What follows is a table of 6 crystals of space group Fm-3m, each given with its volume per atom and formation energy. None of these figures was measured: they come from calculations with PBEsol, carried out in ABINIT.

```
crystal,volume per atom (Å³),formation energy (eV/atom)
W3Mo,15.6,-0.01
Y6Al2N,23.7,-0.62
K2PbClF6,21.2,-1.89
Rb2PbClF6,21.6,-1.93
Cs2PbClF6,22.4,-1.99
Rb2ZrCl6,28.8,-2.04
```

The table points to an inverse tendency: the volume per atom mostly declines as the formation energy grows. One departure from the rule concerns Y6Al2N and Rb2PbClF6. Although Y6Al2N has the higher formation energy (-0.62 eV/atom, compared with -1.93 eV/atom), its volume per atom of 23.7 Å³ is larger than the 21.6 Å³ of Rb2PbClF6. The largest volume per atom in the table belongs to Rb2ZrCl6 (28.8 Å³), the smallest to W3Mo (15.6 Å³).

Whether all of these crystals can be prepared is not something these calculations can settle, and several of them have so far existed only in theory.